### Calculated work function and density of states near the Fermi level of films that contain scandium

Here we collect 10 films that contain scandium. For each one the table gives the work function and density of states near the Fermi level, calculated with r2SCAN+rVV10 using VASP. The crystal structures had been relaxed with PBEsol before these calculations.

| crystal | crystal structure | film | work function (eV) | DOS within 0.2 eV of the Fermi level (states/eV per atom) |
|---|---|---|---|---|
| LiSc(110) | P4/mmm | 12.5 Å | 3.160 | 1.22 |
| LiScAg2(110) | – | 10 Å, Li at the surface | 3.386 | 0.47 |
| La2Sc(10-10) | – | 10 Å, Sc at the surface | 3.478 | 1.89 |
| ScVB2(010) | P2_1/m | 6.1 Å | 3.684 | 0.63 |
| ScAg(110) | CsCl type | 9.6 Å | 3.797 | 0.93 |
| ScAgGe(10-10) | – | 8 Å, Ag at the surface | 3.850 | 0.50 |
| MgScAg2(110) | – | 10 Å, Mg at the surface | 3.857 | 0.53 |
| Sc2AgAuGe2(10-10) | – | 8 Å, Au at the surface | 4.130 | 0.47 |
| ScZnAg2(110) | – | 10 Å, Zn at the surface | 4.138 | 0.47 |
| ScB12(001) | Fm-3m | 11.1 Å | 5.557 | 0.15 |

Crystals with a higher density of states near the Fermi level tend to have a smaller work function, though not in every case. The tendency does not hold for ScAg(110) and LiScAg2(110). The density of states near the Fermi level of ScAg(110) is 0.93 states/eV per atom and that of LiScAg2(110) is 0.47 states/eV per atom, but the work function of ScAg(110) (3.797 eV) is larger than that of LiScAg2(110) (3.386 eV). La2Sc(10-10) comes out on top in density of states near the Fermi level, at 1.89 states/eV per atom, while ScB12(001) sits at the bottom with 0.15 states/eV per atom.